Table of density of states near the Fermi level and defect formation energy for silicon vacancies

The table below lists the density of states near the Fermi level and defect formation energy of 15 silicon vacancies, all calculated with PBEsol in the unnamed code.

```
crystal      crystal structure                                                      defect  DOS within 0.4 eV of the Fermi level (states/eV per atom)  defect formation energy (eV)
CrCo3Si4                    R3  Si vacancy (next to 6 Co, 1 Cr and 6 Si), cell of 31 atoms                                                        0.9                          2.88
Ni3PdSi2Ge2                 Pm                  Si vacancy (6-fold site), cell of 31 atoms                                                        0.3                          2.06
NiSi                     P2_13                                Si vacancy, cell of 31 atoms                                                        0.3                         −0.29
LaSi2                 I4_1/amd                                Si vacancy, cell of 29 atoms                                                        0.5                         −0.59
Si9C                       R3m                  Si vacancy (site 8 of 9), cell of 39 atoms                                                        0.2                          2.91
LaSi                      Pnma                                Si vacancy, cell of 31 atoms                                                        0.9                          2.32
Pt2Si                     P31m                  Si vacancy (site 2 of 2), cell of 26 atoms                                                        0.4                          3.01
Co3NiSi4                    R3  Si vacancy (next to 6 Co, 1 Ni and 6 Si), cell of 31 atoms                                                        0.4                          1.73
TiSi                      Pnma                                Si vacancy, cell of 31 atoms                                                        0.6                          3.06
ZrTi3Si8                  Amm2  Si vacancy (next to 2 Si, 4 Ti and 2 Zr), cell of 35 atoms                                                        0.3                          1.30
Si6GeC5                     Cm                  Si vacancy (site 2 of 6), cell of 35 atoms                                                        0.2                          5.72
TaSi2                   P6_222                                Si vacancy, cell of 26 atoms                                                        0.3                          1.65
Ti6SiGe2                 P-62m                                Si vacancy, cell of 53 atoms                                                        0.8                          2.95
CoNi2Si6                  Immm        Si vacancy (next to 2 Co and 2 Ni), cell of 35 atoms                                                        0.2                          2.05
Co3Ni2Si10                R-3m                  Si vacancy (site 3 of 5), cell of 44 atoms                                                        0.3                          1.81
```

Within this table, knowing the defect formation energy doesn't help much in guessing the density of states near the Fermi level. The defect formation energy runs from −0.59 eV for the Si vacancy in LaSi2 up to 5.72 eV for the Si vacancy in Si6GeC5. Splitting the table: 3 crystals contain germanium, and their mean defect formation energy is 3.58 eV, against 1.82 eV for the remaining ones. These are neutral defects, and the energies assume atoms are taken from or returned to the pure elements.